### Point defects in crystals that contain zinc: change in volume per atom, maximum gap near the Fermi level and distance to the site's neighbours

The table below lists the change in volume per atom, maximum gap near the Fermi level and distance to the site's neighbours of 11 point defects in crystals that contain zinc, calculated with PBEsol in VASP.

| crystal | crystal structure | defect | change in volume (%) | max. gap near the Fermi level (eV) | mean distance to neighbours (Å) |
|---|---|---|---|---|---|
| MgZn2HgS4 | P3m1 | 25% N | −11.87 | 0.927 | 2.142 |
| ZnHgS2 | P3m1 | Li-doped, cell of 36 atoms | −2.02 | 0.666 | 2.358 |
| ZnIn2O4 | spinel | 12.5% Ge | −1.21 | 1.059 | 1.975 |
| Mg3ZnO4 | Pmm2 | 8.33% Li, +0.75% biaxial strain in the (010) plane | −0.83 | 2.086 | 2.108 |
| InGaZnO4 | R3m | Li-doped, cell of 28 atoms | −0.57 | 1.486 | 2.021 |
| Zn2TeSe | P-4m2 | 25% Sb | −0.37 | 0.425 | 2.571 |
| TiZnCdSe4 | I-4 | Hg-doped, −3% biaxial strain in the (001) plane, cell of 35 atoms | −0.07 | 0.547 | 2.641 |
| Zn2Cd3Se2S3 | Cm | P-doped, cell of 30 atoms | 0.02 | 0.977 | 2.358 |
| ZnSnO3 | R-3 | Ga-doped, cell of 40 atoms | 0.46 | 1.189 | 2.060 |
| ZnS | R3m | 6.67% Au | 0.72 | 1.522 | 2.424 |
| MgZnCdO3 | Cm | Br-doped, cell of 24 atoms | 7.20 | 0.617 | 2.594 |

Where the distance to the site's neighbours is larger, the maximum gap near the Fermi level is in most cases smaller. For Mg3ZnO4 with 8.33% Li and ZnIn2O4 with 12.5% Ge, the tendency is reversed. Although Mg3ZnO4 with 8.33% Li has the larger distance to the site's neighbours (2.108 Å against 1.975 Å), its maximum gap near the Fermi level of 2.086 eV is larger than that of ZnIn2O4 with 12.5% Ge, 1.059 eV.

A further exception is found for ZnS with 6.67% Au and MgZn2HgS4 with 25% N: ZnS with 6.67% Au has the larger distance to the site's neighbours (2.424 Å against 2.142 Å), yet its maximum gap near the Fermi level is larger, at 1.522 eV compared with 0.927 eV for MgZn2HgS4 with 25% N. Averaged over the 3 crystals that contain selenium, the maximum gap near the Fermi level is 0.650 eV, compared with 1.194 eV for the rest.